Crystals that contain nitrogen: effective electron mass and minimum direct gap

This section reports effective electron mass and minimum direct gap of 10 crystals that contain nitrogen, computed with vdW-DF2 in SIESTA. The crystal structures had been relaxed with PBEsol before these calculations.

```
crystal      structure  electron mass (mₑ)  minimum direct gap (eV)
Hf3Ge3N8            R3                0.32                    1.354
MgZnSi2N4           Pc                0.35                    4.399
BeAgN           P2_1/c                0.43                    1.530
ScAlN2            P3m1                0.43                    1.820
ScGaN2            P3m1                0.44                    1.586
Hf3Si3N8           P-6                0.47                    2.506
Sc4AlInN6           Cm                0.50                    1.240
BeCuN           P2_1/c                0.54                    1.394
NaLi2AgH8N4         C2                0.56                    2.839
ScAl2N3           P3m1                0.82                    3.022
```

No clear relation between the minimum direct gap and the effective electron mass is apparent in this table. In this table the effective electron mass is largest for ScAl2N3 and smallest for Hf3Ge3N8, with values of 0.82 mₑ and 0.32 mₑ. Averaged over the 3 crystals that contain aluminium, the effective electron mass is 0.58 mₑ, against 0.44 mₑ for the remaining crystals.